This table reports the density of states near the Fermi level and formation energy of 7 crystals that contain platinum, calculated with PBEsol using CP2K. The mean atomic mass is not a calculated result but follows directly from the chemical formula.

```
crystal               mean atomic mass (u)  DOS within 0.2 eV of the Fermi level (states/eV per atom)  formation energy (eV/atom)
Al3Pt (Pm-3n)                           69                                                      0.309                      −0.528
In2Pt (antifluorite)                   142                                                      0.380                      −0.452
PdPtGe (I-4m2)                         125                                                      0.272                      −0.401
TiAlPt4 (F-43m)                        143                                                      0.736                      −0.377
CoPt2 (I4/mmm)                         150                                                      0.898                      −0.106
Pt2WTe6 (C2/m)                         149                                                      0.632                      −0.062
Cu3AgPt2 (Amm2)                        115                                                      0.393                      −0.017
```

With 0.898 states/eV per atom, CoPt2 shows the highest density of states near the Fermi level in the table, while the lowest density of states near the Fermi level, 0.272 states/eV per atom, belongs to PdPtGe. Moving to entries with a higher mean atomic mass, one usually finds that the density of states near the Fermi level is higher as well. An exception is In2Pt: its mean atomic mass (142 u) is higher than that of Cu3AgPt2 (115 u), yet its density of states near the Fermi level, 0.380 states/eV per atom, is lower than that of Cu3AgPt2 (0.393 states/eV per atom). A similar mean atomic mass does not guarantee a similar density of states near the Fermi level: CoPt2 and Pt2WTe6 have 150 u and 149 u, respectively, but 0.898 states/eV per atom and 0.632 states/eV per atom.